**Calculated band gap and effective hole mass across crystals of two elements**

The table lists 16 crystals of two elements. For each one it gives the band gap and effective hole mass. All values were calculated with PBEsol in VASP 6.6.1. PBEsol tends to give band gaps that are smaller than the measured values.

```
crystal,band gap (eV),hole mass (mₑ)
Ta2O5 (C2/c),3.093,3.87
Li2S (Pn-3m),2.797,2.44
Ge2O3 (P2_1/c),1.804,2.01
CO2 (P2_1/c),6.206,1.72
Na2S3 (Cmc2_1),1.158,1.40
Sb2O3 (Fdd2),2.850,1.04
NaBr (rock salt),4.080,0.94
GeS2 (P4_12_12),1.685,0.77
MnO (R-3m),0.888,0.69
InCl (Cmcm),0.730,0.30
BeTe (zinc blende),1.828,0.28
PtN2 (Pa-3),1.613,0.28
PbTe (P6_3/mmc),1.028,0.19
Si4Ge (R-3m),0.428,0.19
Si3Ge (Pmm2),0.343,0.18
SiSn (zinc blende),0.461,0.08
```

Crystals with a larger effective hole mass mostly have a larger band gap as well. The rule is not strict, though. Ge2O3 and NaBr go against the trend. The effective hole mass is 2.01 mₑ for Ge2O3 and 0.94 mₑ for NaBr. But the band gap is 1.804 eV for Ge2O3 and 4.080 eV for NaBr, so it is smaller for Ge2O3. Split the table in two. The 5 crystals that contain oxygen average 1.87 mₑ in effective hole mass, the rest 0.64 mₑ.